# Computed maximum atomic spin moment and gap between filled and empty levels of point defects in crystals that contain oxygen

Using mBJ within VASP 6.6.1, we calculated the maximum atomic spin moment and gap between filled and empty levels of 6 point defects in crystals that contain oxygen. The results are collected in the table. Structural relaxation preceded the present calculations and was carried out with r2SCAN.

```json
[
  {"crystal": "TiO2", "crystal structure": "P4_2/mnm", "defect": "Ti vacancy, cell of 23 atoms", "max. spin moment of an atom (μB)": 1.04, "gap between filled and empty levels (eV)": 1.068},
  {"crystal": "LaScSi2O7", "crystal structure": "C2", "defect": "7.14% N", "max. spin moment of an atom (μB)": 0.59, "gap between filled and empty levels (eV)": 3.725},
  {"crystal": "Hf2SiGeO8", "crystal structure": "I-4", "defect": "La-doped, cell of 24 atoms", "max. spin moment of an atom (μB)": 0.36, "gap between filled and empty levels (eV)": 0.280},
  {"crystal": "SiO2", "crystal structure": "P3_221", "defect": "16.7% Sb", "max. spin moment of an atom (μB)": 0.26, "gap between filled and empty levels (eV)": 2.017},
  {"crystal": "BPO4", "crystal structure": "I-4", "defect": "Cd-doped, cell of 30 atoms", "max. spin moment of an atom (μB)": 0.16, "gap between filled and empty levels (eV)": 0.000},
  {"crystal": "Mg2Sn3O8", "crystal structure": "P6_3mc", "defect": "Li-doped, cell of 26 atoms", "max. spin moment of an atom (μB)": 0.16, "gap between filled and empty levels (eV)": 0.000}
]
```

Crystals with a larger gap between filled and empty levels tend to have a larger maximum atomic spin moment. One departure from the trend concerns LaScSi2O7 with 7.14% N and the Ti vacancy in TiO2: the gap between filled and empty levels of LaScSi2O7 with 7.14% N is larger (3.725 eV versus 1.068 eV), yet its maximum atomic spin moment (0.59 μB) is smaller than that of the Ti vacancy in TiO2 (1.04 μB).